Table of minimum direct gaps for crystals of space group Pm

This table covers 10 crystals of space group Pm. Its columns give the minimum direct gaps. The numbers come from PBE calculations run in SIESTA 5.4.2. Before these calculations, the structures were relaxed. The method used for that step was LDA. One column is different from the others. The mean atomic mass comes from the formula, not from the calculations.

| crystal | mean atomic mass (u) | minimum direct gap (eV) |
|---|---|---|
| Zn5CdHg2Te8 | 116.3 | 0.828 |
| Si5PbN8 | 32.8 | 1.979 |
| HfSi5N8 | 30.8 | 3.117 |
| Zn5CdHg2Se8 | 92.0 | 0.674 |
| Na2H2SeO | 23.8 | 2.780 |
| Zn5Hg3S8 | 74.1 | 1.117 |
| ZrSi5N8 | 24.6 | 2.768 |
| Zn5CdHg2S8 | 68.6 | 1.352 |
| Ta3NbO10 | 56.8 | 2.800 |
| Si5GeN8 | 23.2 | 4.298 |

The minimum direct gap is largest for Si5GeN8. Its value is 4.298 eV. The minimum direct gap is smallest for Zn5CdHg2Se8. Its value is 0.674 eV. The mean atomic mass and the minimum direct gap tend to move in opposite directions. Where the mean atomic mass is higher, the minimum direct gap is usually smaller. A few crystals may not follow this.

Take HfSi5N8 and Na2H2SeO as a counterexample. Their mean atomic mass values are 30.8 u and 23.8 u. Their minimum direct gap values are 3.117 eV and 2.780 eV. So HfSi5N8 has the higher mean atomic mass, but its minimum direct gap is larger. Consider Zn5CdHg2S8 1.352 eV, Zn5CdHg2Se8 0.674 eV, Zn5CdHg2Te8 0.828 eV. From one crystal to the next, one element moves down its group. The minimum direct gap goes up at some steps and down at others. Some crystals contain zinc. There are 4 of them. On average, their minimum direct gap is 0.993 eV. For the others, the average is 2.957 eV.

One caution applies here. Some of these crystals exist only on paper. Calculations of this kind do not tell us whether all of them can be made.